Density and volume per atom of 16 crystals of two elements, from PBE calculations in the unnamed plane-wave code. Mean atomic mass comes from the formula alone.

| crystal | density (g/cm³) | mean atomic mass (u) | volume per atom (Å³) |
|---|---|---|---|
| Ba2Na (I4_1/amd) | 2.84 | 99 | 58.0 |
| PbS (rock salt) | 7.32 | 120 | 27.1 |
| Hf3O2 (P-3m1) | 10.34 | 113 | 18.2 |
| Rh8H (Fm-3m) | 11.91 | 92 | 12.8 |
| LiSb2 (P6/mmm) | 5.32 | 83 | 26.0 |
| Sr3Cl4 (Pm-3m) | 3.16 | 58 | 30.4 |
| SiC (WC type) | 3.66 | 20 | 9.1 |
| Be2Te (antifluorite) | 4.29 | 49 | 18.8 |
| CuPt2 (P6/mmm) | 16.48 | 151 | 15.2 |
| PbO2 (Aea2) | 7.28 | 80 | 18.2 |
| FeNi2 (rutile) | 6.30 | 58 | 15.2 |
| Hf3Br (Im-3m) | 10.84 | 154 | 23.6 |
| Zr2Si3 (P-3m1) | 4.71 | 53 | 18.8 |
| Zr3H (P6_322) | 6.38 | 69 | 17.9 |
| Hg2O (P-6m2) | 9.52 | 139 | 24.3 |
| ZrF2 (I4_1/amd) | 5.52 | 43 | 13.0 |

Density ranges from 2.84 g/cm³ for Ba2Na to 16.48 g/cm³ for CuPt2. Mostly, a crystal with a higher mean atomic mass also has a higher density. An exception is Ba2Na: its mean atomic mass is higher than that of ZrF2 (99 u against 43 u), yet its density is lower (2.84 g/cm³ against 5.52 g/cm³). Ba2Na has heavier atoms than ZrF2 yet is less dense. The reason is the volume per atom, 58.0 Å³ against 13.0 Å³. The tendency also fails for PbS and Rh8H: with a higher mean atomic mass than Rh8H (120 u against 92 u), PbS still has a lower density (7.32 g/cm³ against 11.91 g/cm³). PbS is less dense than Rh8H despite its heavier atoms, because they take up more room: 27.1 Å³ per atom against 12.8 Å³. For CuPt2 and Hf3Br, mean atomic mass is nearly equal at 151 u and 154 u, yet density is 16.48 g/cm³ and 10.84 g/cm³.